For 9 films that contain aluminium, the ionisation energy and band gap listed here were calculated with HSE06, using VASP. All structures had first been relaxed with PBE.

```json
[
  {"crystal": "ScAlN2(10-10)", "crystal structure": "R-3m", "film": "5.3 Å", "ionisation energy (eV)": 5.06, "band gap (eV)": 1.66},
  {"crystal": "AlCuTe2(110)", "crystal structure": "I-42d", "film": "10.8 Å", "ionisation energy (eV)": 5.67, "band gap (eV)": 1.69},
  {"crystal": "Al2InAs2P(100)", "crystal structure": "Imm2", "film": "8.2 Å", "ionisation energy (eV)": 5.76, "band gap (eV)": 1.93},
  {"crystal": "AlInP2(11-20)", "crystal structure": "R3m", "film": "6.1 Å", "ionisation energy (eV)": 5.89, "band gap (eV)": 1.28},
  {"crystal": "Al5As2P3(100)", "crystal structure": "–", "film": "8 Å, As at the surface", "ionisation energy (eV)": 6.09, "band gap (eV)": 2.05},
  {"crystal": "Al4AsP3(11-20)", "crystal structure": "R3m", "film": "3.9 Å", "ionisation energy (eV)": 6.44, "band gap (eV)": 2.95},
  {"crystal": "AlGa2N3(11-20)", "crystal structure": "P3m1", "film": "9.5 Å", "ionisation energy (eV)": 6.48, "band gap (eV)": 2.96},
  {"crystal": "Al2O3(0001)", "crystal structure": "R-3c", "film": "6.6 Å", "ionisation energy (eV)": 8.20, "band gap (eV)": 6.53},
  {"crystal": "AlPO4(001)", "crystal structure": "P2_1", "film": "4.5 Å", "ionisation energy (eV)": 9.60, "band gap (eV)": 7.31}
]
```

At the top of the range in ionisation energy stands AlPO4(001) with 9.60 eV, while ScAlN2(10-10), with 5.06 eV, sits at the bottom. Broadly, the ionisation energy and the band gap move in the same direction: the higher the one, the larger the other, with some exceptions. An exception appears with AlInP2(11-20) and AlCuTe2(110). Although AlInP2(11-20) has the higher ionisation energy (5.89 eV against 5.67 eV), its band gap of 1.28 eV is smaller than the 1.69 eV of AlCuTe2(110).